Values of lattice parameter a and shear modulus are given for 12 crystals of space group Pmmm that contain iridium. All were obtained from PET-OMat-S calculations performed with UPET.

\begin{tabular}{lrr}
\hline
crystal & a (Å) & shear modulus (GPa) \\
\hline
NiIrW2 & 2.74 & 114.72 \\
Fe2Ni2Pt3Ir & 3.82 & 97.94 \\
Co3Ni2IrRu2 & 3.61 & 115.49 \\
Fe2Ni4PdIr & 3.70 & 92.28 \\
NiPtIr2 & 2.73 & 123.56 \\
Ta2AlIr & 2.86 & 85.39 \\
NiIr2RuSi8 & 3.95 & 37.18 \\
Ni2AuIr & 2.73 & 77.26 \\
Mn2CuIr & 2.70 & 91.34 \\
TaCoIrRu & 3.80 & 142.39 \\
TaIrO4 & 3.17 & 80.42 \\
Ti2TaIrO8 & 3.08 & 93.64 \\
\hline
\end{tabular}

The largest and smallest values of the lattice parameter a are those of NiIr2RuSi8 (3.95 Å) and Mn2CuIr (2.70 Å). For these crystals, the shear modulus and the lattice parameter a appear unrelated.